The distance to the site's neighbours and change in volume per atom of antimony-doped crystals that contain sulfur

The table lists the distance to the site's neighbours and change in volume per atom of 16 antimony-doped crystals that contain sulfur, all calculated with r2SCAN+D3(BJ) in VASP 6.6.1.

| crystal | crystal structure | defect | mean distance to neighbours (Å) | change in volume (%) |
|---|---|---|---|---|
| SnTeS | P3m1 | Sb-doped, cell of 24 atoms | 2.84 | 1.12 |
| MoS2 | P6_3/mmc | Sb-doped, cell of 24 atoms | 2.52 | 3.89 |
| HfSeS | P-3m1 | Sb-doped, cell of 24 atoms | 2.89 | 2.04 |
| WMo3Se5S3 | P3m1 | Sb-doped, cell of 36 atoms | 2.73 | 1.11 |
| Hf2Se3S | Pm | Sb-doped, cell of 24 atoms | 2.88 | −0.03 |
| VSnSe2S2 | P-3m1 | Sb-doped, cell of 24 atoms | 2.58 | 0.38 |
| Mo2Se3S | P3m1 | Sb-doped, cell of 24 atoms | 2.75 | 1.24 |
| BiS2 | C2/m | Sb-doped, cell of 36 atoms | 2.71 | −0.12 |
| W4Te2Se3S3 | P3m1 | Sb-doped, cell of 36 atoms | 2.78 | −0.53 |
| WMoTeS3 | P3m1 | Sb-doped, cell of 24 atoms | 2.57 | 4.03 |
| Ga2SeS | R3m | Sb-doped, cell of 28 atoms | 2.59 | 1.70 |
| ZrSnSe3S | P3m1 | Sb-doped, cell of 24 atoms | 2.74 | 0.36 |
| WMoSe2S2 | R3m | Sb-doped, cell of 24 atoms | 2.71 | 1.13 |
| W2SeS3 | P3m1 | Sb-doped, cell of 36 atoms | 2.79 | 0.80 |
| HgS | P3_221 | Sb-doped, cell of 24 atoms | 2.57 | −3.26 |
| ZrSeS | P6_3mc | Sb-doped, cell of 24 atoms | 2.86 | 1.22 |

The change in volume per atom and the distance to the site's neighbours show no clear relation in this table. Of all entries, Sb-doped WMoTeS3 shows the largest change in volume per atom (4.03 %), while Sb-doped HgS shows the smallest (−3.26 %). Of the crystals in the table, 5 contain molybdenum. Their mean change in volume per atom is 2.28 %, against 0.33 % for the remainder.